## Crystals that contain selenium and their calculated minimum direct gaps

Gathered in the table are 13 crystals that contain selenium, together with their minimum direct gaps as calculated with GPAW 26.7.0 using HSE06@PBE. The geometries entering these calculations stem from an earlier relaxation with r2SCAN+D3(BJ). The mean atomic mass requires no calculation, since it is fixed by the formula of each crystal.

```
crystal,structure,mean atomic mass (u),minimum direct gap (eV)
Sb4Te4SeS,Cm,110.8,0.71
In4Se3S,C2/m,91.0,1.18
Bi5Sb3Se12,Pm,117.9,1.47
WSe3,P4/mbm,105.2,1.49
W4TeSe7,Pm,118.0,1.56
W3TeSe2S3,Cm,103.7,1.58
W2TeSe2S,Cm,114.2,1.64
W4Se7S,Cm,110.0,1.84
Al8Se7S,Pm,50.0,1.91
Al2TeSe,P6_3mc,65.1,2.02
W2SeS3,Cm,90.5,2.05
Al8Se5S3,Cm,44.2,2.15
Al2SeS,R3m,41.2,3.27
```

Of the crystals in the table, Al2SeS has the largest minimum direct gap, at 3.27 eV, while Sb4Te4SeS has the smallest, at 0.71 eV. Taken together, the entries show the minimum direct gap falling as the mean atomic mass grows in most cases, so that a higher mean atomic mass mostly goes with a smaller minimum direct gap. One departure from the trend concerns W2TeSe2S and In4Se3S. Although the mean atomic mass of W2TeSe2S is higher, at 114.2 u compared with 91.0 u, its minimum direct gap is larger, 1.64 eV against 1.18 eV. Those 4 crystals in the table that contain aluminium show a mean minimum direct gap of 2.34 eV, the rest one of 1.50 eV. The comparison of Sb4Te4SeS and W4Se7S is instructive: their mean atomic masses, 110.8 u and 110.0 u, nearly coincide, yet their minimum direct gaps of 0.71 eV and 1.84 eV are clearly apart. Calculations such as these say nothing about whether all of the crystals can be made, and some remain purely hypothetical.